This table lists the lattice parameter b and mean nearest-neighbour distance of 12 crystals of space group P2/m that contain sulfur. We calculate all values with PBE+D3(BJ) in VASP. Calculations of this kind cannot tell whether every crystal here can be made. Some of them exist only on paper.

| crystal | b (Å) | mean nearest-neighbour distance (Å) |
|---|---|---|
| Bi2Se2S | 4.1031 | 2.827 |
| TaSnSe2S2 | 3.5498 | 2.553 |
| TiSnSe2S2 | 3.5737 | 2.526 |
| Zr2HfTaS8 | 3.5341 | 2.517 |
| Hf3NbS8 | 3.5202 | 2.510 |
| Pt3SnSe6S2 | 3.7319 | 2.487 |
| TaSnS4 | 3.5102 | 2.487 |
| ZrHfTaNbS8 | 3.4467 | 2.484 |
| ZrTaS4 | 3.4555 | 2.483 |
| TaGaSe2S2 | 3.4819 | 2.482 |
| PtWS4 | 3.3932 | 2.401 |
| VPt3S8 | 3.5034 | 2.383 |

In most cases, a crystal whose lattice parameter b is larger also has a larger mean nearest-neighbour distance. VPt3S8 and ZrHfTaNbS8 run against this tendency: VPt3S8 has the larger lattice parameter b (3.5034 Å against 3.4467 Å), yet its mean nearest-neighbour distance is smaller (2.383 Å against 2.484 Å). The mean nearest-neighbour distance ranges from 2.383 Å for VPt3S8 to 2.827 Å for Bi2Se2S.